A comparison of minimum optical phonon frequency, maximum zone-centre phonon frequency without LO shift and lattice parameter a across crystals of space group P422

The following table gives calculated values of minimum optical phonon frequency, maximum zone-centre phonon frequency without LO shift and lattice parameter a for 14 crystals of space group P422. All values were obtained with MACE-MPA-0 in MACE 0.3.16.

```
crystal     min. optical phonon at Γ (cm⁻¹)  max. phonon at Γ, no LO shift (cm⁻¹)  a (Å)
TaNbS8                                104.3                                276.00   5.57
HfWS8                                  98.0                                300.48   5.57
TaNbSe8                                82.3                                213.61   6.05
TaNbTe8                                65.0                                188.76   6.67
ZrWTe8                                 63.7                                175.69   6.64
ZrHfTi2O8                              52.8                                715.93   5.12
Mn2ZnIn8Cu                             45.9                                176.91   6.77
Mn2In8NiCu                             41.3                                186.06   6.60
Mn2In8CuAg                             40.9                                179.86   6.75
TiWTe8                                -47.4                                188.87   6.61
ZrHfTi2Se8                            -47.9                                229.77   6.62
HfTi2MoO8                             -65.8                                676.85   5.08
ZrHfTi2S8                             -93.5                                331.53   6.27
HfTi2VO8                             -157.8                                683.82   4.98
```

Crystals with a higher maximum zone-centre phonon frequency without LO shift tend, on the whole, to have a smaller lattice parameter a. Mn2In8CuAg departs from this tendency. Its maximum zone-centre phonon frequency without LO shift is higher than that of ZrWTe8 (179.86 cm⁻¹ against 175.69 cm⁻¹), yet its lattice parameter a is larger (6.75 Å against 6.64 Å). A mean lattice parameter a of 5.06 Å is found for the 3 crystals that contain oxygen, as against 6.37 Å for the rest of the table. In the series TaNbS8 5.57 Å, TaNbSe8 6.05 Å, TaNbTe8 6.67 Å, a single element is replaced by the next one down its group, and the lattice parameter a rises at each step.

A negative phonon frequency in the table stands for an imaginary one. It follows that the corresponding structure is not stable in this form.